Worked example: change in volume per atom, distance to the site's neighbours and substitution energy of oxygen-doped crystals that contain germanium

Consider 7 oxygen-doped crystals that contain germanium. For each of them, change in volume per atom, distance to the site's neighbours and substitution energy were calculated with SevenNet-0, using SevenNet, and the results are collected in the table.

| crystal | crystal structure | defect | change in volume (%) | mean distance to neighbours (Å) | substitution energy (eV) |
|---|---|---|---|---|---|
| SiGe | zinc blende | O-doped, cell of 32 atoms | −2.21 | 2.3900 | −0.837 |
| Ge2SiN4 | P2_1/m | O-doped, cell of 28 atoms | 0.51 | 1.8894 | −1.334 |
| Ge3N4 | P6_3/m | O-doped, cell of 28 atoms | 0.60 | 1.9429 | −1.388 |
| Si5Ge7N16 | P1 | O-doped, cell of 28 atoms | 0.38 | 1.8997 | −1.511 |
| Si3Ge3N8 | Cc | O-doped, cell of 28 atoms | 0.11 | 1.8983 | −1.591 |
| Zr3Ge3N8 | R3 | O-doped, cell of 28 atoms | 1.22 | 2.0778 | −2.051 |
| Ge5SnN8 | R-3m | O-doped, cell of 28 atoms | 2.39 | 2.1443 | −2.052 |

As a rule, though not without exceptions, a larger change in volume per atom goes with a lower substitution energy in this table. Compare O-doped Ge2SiN4 with O-doped Si3Ge3N8. With 0.51 % against 0.11 %, O-doped Ge2SiN4 has the larger change in volume per atom, and still its substitution energy is higher: −1.334 eV against −1.591 eV. Reading down the column, O-doped SiGe has the highest substitution energy, −0.837 eV, and O-doped Ge5SnN8 the lowest, −2.052 eV. The 4 crystals that contain silicon have a mean substitution energy of −1.318 eV. The others average −1.830 eV.